Below are volume per atom and formation energy for 9 crystals of three elements. The values come from PBE calculations run in GPAW 26.7.0.

\begin{tabular}{lrr}
\hline
crystal & volume per atom (Å³) & formation energy (eV/atom) \\
\hline
InSn2Sb (Heusler) & 27.84 & 0.1117 \\
Ba4SrAl9 (R3m) & 27.50 & -0.2387 \\
Zn2TeSe (P3m1) & 26.42 & -0.5588 \\
ScInSn2 (Heusler) & 25.67 & -0.0638 \\
Zn2PbSb (Pm) & 23.13 & 0.1132 \\
Au4SbAs (P4mm) & 20.74 & 0.0998 \\
CuAg5Bi2 (Pmm2) & 20.52 & 0.0836 \\
Si3GeO8 (P3m1) & 18.58 & -2.3511 \\
RbB2C6 (Amm2) & 14.71 & -0.0767 \\
\hline
\end{tabular}

Here the formation energy varies without a clear connection to the volume per atom. Of all entries, InSn2Sb shows the largest volume per atom (27.84 Å³) and RbB2C6 the smallest (14.71 Å³).